## Table of density of states near the Fermi level and density for crystals of space group R3m

Each of the 12 crystals of space group R3m in the table was calculated with rev-vdW-DF2 in VASP 6.6.1, and the columns give the resulting density of states near the Fermi level and density.

| crystal | DOS within 0.2 eV of the Fermi level (states/eV per atom) | density (g/cm³) |
|---|---|---|
| TiTaCN | 0.34 | 10.17 |
| Si4GeSnC4 | 0.16 | 4.35 |
| GaSbTe2Se | 0.18 | 6.21 |
| B2TeC | 0.21 | 5.34 |
| Si4Ge3SnC2 | 0.25 | 4.55 |
| GaB4As5 | 0.07 | 5.21 |
| Mn2SbBr | 0.53 | 5.76 |
| Ni2AsI | 1.11 | 6.62 |
| CuPbTeS | 0.61 | 7.21 |
| ZrTiC | 0.56 | 5.60 |
| VGe2Sb | 0.82 | 6.63 |
| BSbAsP | 0.24 | 5.30 |

As a tendency, the density of states near the Fermi level grows with the density across these crystals. Compare TiTaCN and Ni2AsI: the density is 10.17 g/cm³ for TiTaCN and 6.62 g/cm³ for Ni2AsI, yet the density of states near the Fermi level of TiTaCN, 0.34 states/eV per atom, is lower than that of Ni2AsI, 1.11 states/eV per atom. The highest density in the table belongs to TiTaCN (10.17 g/cm³), the lowest to Si4GeSnC4 (4.35 g/cm³).